In this round I calculated volume per atom, longitudinal speed of sound and Poisson's ratio for 9 crystals that contain rhodium using UPET with PET-OMat-S, and I list the values here.

```
crystal       structure  volume per atom (Å³)  longitudinal speed of sound (km/s)  Poisson's ratio
Ag2RhIr            P3m1                15.836                                4.21             0.33
LaYRh2As2          Pmm2                21.322                                4.24             0.40
Fe2CoRh         Heusler                12.645                                5.14             0.37
AgRhRu2            P3m1                14.781                                5.25             0.30
AlCuRh             Pmmm                16.219                                5.36             0.32
CoNi2RhRu            Cm                12.066                                5.67             0.28
Al2NiRh            C2/m                13.474                                5.67             0.35
Al3PtRhRu          P4mm                13.859                                5.72             0.29
TiNbAl3RhRu4       Amm2                14.389                                6.34             0.29
```

LaYRh2As2 comes out with the highest Poisson's ratio in the table, 0.40, while the lowest Poisson's ratio, 0.28, belongs to CoNi2RhRu. Broadly, a crystal with a higher Poisson's ratio has a lower longitudinal speed of sound in these results. I note an exception in Al2NiRh compared with AgRhRu2: its Poisson's ratio is higher (0.35 versus 0.30), while its longitudinal speed of sound is higher (5.67 km/s versus 5.25 km/s).